Here we look at 13 point defects in crystals that contain silicon. For each one, the distance to the site's neighbours and change in volume per atom were calculated with PBE, using Quantum ESPRESSO.

```
crystal   crystal structure                      defect  mean distance to neighbours (Å)  change in volume (%)
Si3Ge2                  R3m                     16.7% B                             2.19                 -7.85
Si3Sn                    Cm                    16.7% Al                             2.50                 -1.90
ZrSiC2                 P3m1                    16.7% Nb                             2.08                 -1.42
RuSi                  P2_13                    6.25% Fe                             2.67                 -0.97
Si4Sn                  R-3m   P-doped, cell of 30 atoms                             2.41                 -0.47
Si6Ge5Sn               P3m1                    5.56% Ga                             2.46                  0.16
PdPtSi         half-Heusler  Al-doped, cell of 24 atoms                             2.53                  0.42
TiCoSi                P-62m                    11.1% As                             2.53                  0.52
SiC               rock salt                    6.25% Al                             2.09                  0.59
Si3N4                 I-43d                     3.12% C                             1.83                  0.59
Cr3Si                 Pm-3n                      25% As                             2.55                  1.23
Co8Si7Ge                 R3                    12.5% Ru                             2.61                  3.04
SiSnC2               P6_3mc   P-doped, cell of 32 atoms                             2.35                  3.52
```

The distance to the site's neighbours ranges from 1.83 Å for Si3N4 with 3.12% C up to 2.67 Å for RuSi with 6.25% Fe. Knowing the distance to the site's neighbours of a crystal in this table tells us little about its change in volume per atom. If we pick out the 3 crystals that contain carbon, their average distance to the site's neighbours is 2.17 Å. For the others, it is 2.43 Å.